**Calculated maximum atomic spin moment, density of states near the Fermi level and degree of spin polarisation near the Fermi level for crystals that contain nickel**

For 10 crystals that contain nickel I have put together the maximum atomic spin moment, density of states near the Fermi level and degree of spin polarisation near the Fermi level below. None of these numbers are measured. They come from LDA (VWN) calculations run in FLEUR. For the crystal structures, a relaxation with another method, PBE, was done first. Unlike the other columns, the mean atomic mass is simply worked out from the formula and is not a computed result.

```
crystal     structure  max. spin moment of an atom (μB)  DOS within 0.2 eV of the Fermi level (states/eV per atom)  mean atomic mass (u)  degree of spin polarisation (%)
Co3NiPt4        Im-3m                              1.96                                                      1.926                   127                            78.96
Ni5Pt            P2/m                              0.72                                                      1.773                    81                            72.95
FeNiGe       P6_3/mmc                              2.16                                                      1.112                    62                            53.87
Fe2CoNi        P4/mmm                              2.55                                                      1.106                    57                            49.80
Ni3Pd          P4/mmm                              0.71                                                      1.830                    71                            76.69
FeCoNi           P3m1                              2.58                                                      1.069                    58                            63.25
Co2NiCu4Pt       P4mm                              1.66                                                      0.777                    78                            53.78
CoNiPd2        P4/mmm                              1.95                                                      1.583                    83                            79.91
LuNi5          P6/mmm                              0.32                                                      1.152                    78                            19.75
Fe4Co3Ni       I4/mmm                              2.72                                                      1.157                    57                            72.52
```

The degree of spin polarisation near the Fermi level is highest for CoNiPd2 (79.91 %) and lowest for LuNi5 (19.75 %). There is a tendency for a higher degree of spin polarisation near the Fermi level to go with a higher density of states near the Fermi level. It is a tendency, not a strict rule. An example that does not fit is FeCoNi, whose degree of spin polarisation near the Fermi level of 63.25 % is higher than the 19.75 % of LuNi5, while its density of states near the Fermi level, at 1.069 states/eV per atom, is lower than the 1.152 states/eV per atom of LuNi5. A further case is CoNiPd2 compared with Ni3Pd. Its degree of spin polarisation near the Fermi level is higher, 79.91 % rather than 76.69 %, while its density of states near the Fermi level is lower, 1.583 states/eV per atom rather than 1.830 states/eV per atom. The degree of spin polarisation near the Fermi level is almost identical for Ni5Pt and Fe4Co3Ni, at 72.95 % and 72.52 %. Their density of states near the Fermi level is not: 1.773 states/eV per atom for Ni5Pt and 1.157 states/eV per atom for Fe4Co3Ni.